## Crystals of space group Pmmn that contain silicon: formation energy, lattice parameter a and maximum zone-centre phonon frequency without LO shift

For 7 crystals of space group Pmmn that contain silicon, the formation energy, lattice parameter a and maximum zone-centre phonon frequency without LO shift given below were calculated at the PET-OMAD-S level using UPET 0.3.1.

| crystal | formation energy (eV/atom) | a (Å) | max. phonon at Γ, no LO shift (cm⁻¹) |
|---|---|---|---|
| HfTa3Si4 | −0.358 | 3.5897 | 385.06 |
| HfNb3Si4 | −0.451 | 3.6202 | 390.43 |
| HfTaSi2 | −0.433 | 3.6447 | 374.72 |
| ZrTiSi2 | −0.632 | 3.6456 | 397.77 |
| HfNbSi2 | −0.505 | 3.6559 | 379.92 |
| ZrHfSi2 | −0.590 | 3.7952 | 357.95 |
| Zr3HfSi4 | −0.616 | 3.8086 | 365.63 |

Lattice parameter a and formation energy broadly run against each other in this set, with a larger lattice parameter a usually matched by a lower formation energy. The tendency does not hold for ZrHfSi2 compared with ZrTiSi2. Although the lattice parameter a of ZrHfSi2 is larger, 3.7952 Å as opposed to 3.6456 Å, its formation energy of −0.590 eV/atom is higher than the −0.632 eV/atom of ZrTiSi2.

Of all entries, the lattice parameter a is largest for Zr3HfSi4, at 3.8086 Å, and smallest for HfTa3Si4, at 3.5897 Å. Separating the table into the 3 crystals that contain zirconium and the rest gives mean values of lattice parameter a of 3.7498 Å and 3.6276 Å, respectively. HfTaSi2 (lattice parameter a 3.6447 Å, formation energy −0.433 eV/atom) and ZrTiSi2 (lattice parameter a 3.6456 Å, formation energy −0.632 eV/atom) are nearly matched in the first property and distinct in the second.